This table holds calculated volume per atom, minimum optical phonon frequency and maximum zone-centre phonon frequency without LO shift for 6 crystals of space group I4/m, obtained with SevenNet-l3i5+D3(BJ) in SevenNet.

```
crystal    volume per atom (Å³)  min. optical phonon at Γ (cm⁻¹)  max. phonon at Γ, no LO shift (cm⁻¹)
Ca2TaGaO6                 11.70                             -133                                 836.3
Sr2TiPbO6                 13.43                              -75                                 725.6
Li2BiCl5                  23.91                              -95                                 488.2
Sr2ZrSnO6                 13.84                              -91                                 783.6
Li2BiF5                   15.20                              -64                                 683.6
Sr2HfTiO6                 12.83                              -38                                 815.3
```

The values showed no evident connection between minimum optical phonon frequency and maximum zone-centre phonon frequency without LO shift. The mean minimum optical phonon frequency was -68 cm⁻¹ for the 3 crystals that contain strontium, against -97 cm⁻¹ for the rest. Sr2HfTiO6 had the highest minimum optical phonon frequency, -38 cm⁻¹, and Ca2TaGaO6 the lowest, -133 cm⁻¹.

Imaginary phonon frequencies were written as negative values in the table. Such a value indicated that the structure, in this form, was not stable. The calculations gave no answer on whether each of these crystals can be made. Some have been described only on paper.